# Density of states near the Fermi level, outward shift of the neighbours and defect formation energy across point defects in crystals that contain phosphorus

The table below lists density of states near the Fermi level, outward shift of the neighbours and defect formation energy for 8 point defects in crystals that contain phosphorus, all calculated with PBE in VASP.

```
crystal    crystal structure                                      defect  DOS within 0.4 eV of the Fermi level (states/eV per atom)  mean outward shift of neighbours (Å)  defect formation energy (eV)
Ga4SbAs2P               P3m1                 P vacancy, cell of 31 atoms                                                       0.11                                  -0.2                           2.5
Al3PN2                  P3m1  Al vacancy (site 3 of 6), cell of 35 atoms                                                       0.17                                   0.5                           4.7
Mg4P2Se               P4/mmm                 P vacancy, cell of 27 atoms                                                       0.24                                   0.2                           0.1
InP3                    R-3m                In vacancy, cell of 31 atoms                                                       0.30                                   0.1                           2.4
CaAg2P2               I4/mmm         Ca-on-Ag antisite, cell of 25 atoms                                                       0.35                                   0.1                          -0.8
ScRuP                  P-62m                Ru vacancy, cell of 26 atoms                                                       0.36                                   0.0                           1.2
LaRu2P2               I4/mmm         Ru-on-La antisite, cell of 25 atoms                                                       0.44                                   0.0                           3.7
AlIn2P3                P-3m1                In vacancy, cell of 23 atoms                                                       0.55                                   0.1                           1.9
```

The defect formation energy runs from -0.8 eV for the Ca-on-Ag antisite in CaAg2P2 up to 4.7 eV for the Al vacancy in Al3PN2. We see no clear connection between density of states near the Fermi level and defect formation energy for these crystals.

Defect energies are for neutral defects, with atoms exchanged with the pure elements.